## Calculated minimum optical phonon frequency and elastic constant C33 for crystals of space group P4mm that contain oxygen

The table holds the minimum optical phonon frequency and elastic constant C33 of 6 crystals of space group P4mm that contain oxygen. All values are my own calculations with PBEsol, run in the unnamed plane-wave code.

| crystal | min. optical phonon at Γ (cm⁻¹) | C33 (GPa) |
|---|---|---|
| Th2AsIO2 | 69.7 | 36 |
| Th2PIO2 | 65.2 | 50 |
| CaTi2PbO6 | 57.8 | 68 |
| Th2BiIO2 | 74.0 | 69 |
| Th2SbIO2 | 78.7 | 88 |
| LaAg2BiSe2O2 | 37.1 | 91 |

As far as I can tell, the elastic constant C33 and the minimum optical phonon frequency vary independently in this table. The highest minimum optical phonon frequency here belongs to Th2SbIO2, at 78.7 cm⁻¹. At the other end is LaAg2BiSe2O2, with 37.1 cm⁻¹. Along Th2PIO2 65.2 cm⁻¹, Th2AsIO2 69.7 cm⁻¹, Th2SbIO2 78.7 cm⁻¹, Th2BiIO2 74.0 cm⁻¹ I see no steady trend in the minimum optical phonon frequency.